Calculations with vdW-DF2 in SIESTA provided the maximum gap near the Fermi level and maximum atomic spin moment of the 16 point defects in crystals that contain oxygen in the table. The calculations used crystal structures that had been relaxed with r2SCAN.

```
crystal    crystal structure                            defect  max. gap near the Fermi level (eV)  max. spin moment of an atom (μB)
MoO2                fluorite         F-doped, cell of 48 atoms                                0.27                             1.639
NbInO4                  P2/c        Cd-doped, cell of 24 atoms                                3.15                             0.135
Mg5ZnO6                 C2/m         N-doped, cell of 24 atoms                                2.97                             0.536
MgScGaO4                Imma      Ga vacancy, cell of 27 atoms                                2.71                             0.491
NiMoO4                  P2/c         F-doped, cell of 24 atoms                                0.32                             1.446
InHO2                 Pmn2_1  F interstitial, cell of 33 atoms                                1.27                             0.310
SiGe3O8                   C2                          8.33% Bi                                2.09                             0.261
LaNbO4                I4_1/a        Re-doped, cell of 48 atoms                                2.51                             1.239
MgCdSn2O6                 R3        Al-doped, cell of 40 atoms                                1.93                             0.108
LiLa2FeO6                R-3  O interstitial, cell of 41 atoms                                0.63                             2.284
TaNbO5                    Pm         N-doped, cell of 28 atoms                                0.79                             0.775
Ba2ZrTiO6              Fm-3m         N-doped, cell of 40 atoms                                1.52                             0.731
Rb3NbO8                I-42m         P-doped, cell of 24 atoms                                1.02                             0.712
MoO3                  P2_1/c        Lu-doped, cell of 32 atoms                                0.92                             0.768
In2Si2O7                C2/m        Pb-doped, cell of 33 atoms                                2.04                             0.246
YScSiO5                   C2  Y interstitial, cell of 33 atoms                                3.68                             0.535
```

- With some exceptions, the crystals with a larger maximum atomic spin moment are those with a smaller maximum gap near the Fermi level.
- The Y interstitial in YScSiO5 and Al-doped MgCdSn2O6 do not follow this trend. The Y interstitial in YScSiO5 has the larger maximum atomic spin moment (0.535 μB against 0.108 μB), but its maximum gap near the Fermi level is larger (3.68 eV against 1.93 eV).
- The same deviation occurs for Re-doped LaNbO4 relative to the F interstitial in InHO2. The larger maximum atomic spin moment belongs to Re-doped LaNbO4 (1.239 μB vs. 0.310 μB), but its maximum gap near the Fermi level is larger (2.51 eV vs. 1.27 eV).
- For the 3 crystals that contain molybdenum, the mean maximum gap near the Fermi level is 0.50 eV. For the remaining crystals it is 2.02 eV.
- The largest maximum gap near the Fermi level in the table is found for the Y interstitial in YScSiO5, with 3.68 eV. The smallest maximum gap near the Fermi level is that of F-doped MoO2, with 0.27 eV.